### Electron affinity, minimum direct gap and ionisation energy in films with (110) faces

We calculated the electron affinity, minimum direct gap and ionisation energy of 7 films with (110) faces. The method was SCAN. The program was GPAW. The results are collected in the table below. Keep in mind how the structures were prepared. They were relaxed earlier with PBE.

```
crystal,crystal structure,film,electron affinity (eV),minimum direct gap (eV),ionisation energy (eV)
GaSb(110),zinc blende,8.8 Å,4.1,0.89,4.70
GaAs(110),zinc blende,6.1 Å,4.7,1.16,5.23
AlAs(110),zinc blende,14.2 Å,4.4,1.68,5.59
BP(110),zinc blende,9.6 Å,5.1,1.75,5.85
Si(110),diamond,"5.8 Å, H-capped",3.3,1.78,5.10
CdS(110),zinc blende,10.5 Å,4.4,1.86,6.24
BaPbCl4(110),–,"10 Å, Pb at the surface",3.3,4.09,7.17
```

The minimum direct gap and the ionisation energy tend to move together. Where the minimum direct gap is larger, the ionisation energy is usually higher too. A few crystals may not follow this. Not every crystal follows this trend. Compare Si(110) with AlAs(110). Si(110) has the larger minimum direct gap of the two, 1.78 eV against 1.68 eV. Yet its ionisation energy is lower, 5.10 eV against 5.59 eV. The minimum direct gap is largest for BaPbCl4(110). Its value is 4.09 eV. The minimum direct gap is smallest for GaSb(110). Its value is 0.89 eV.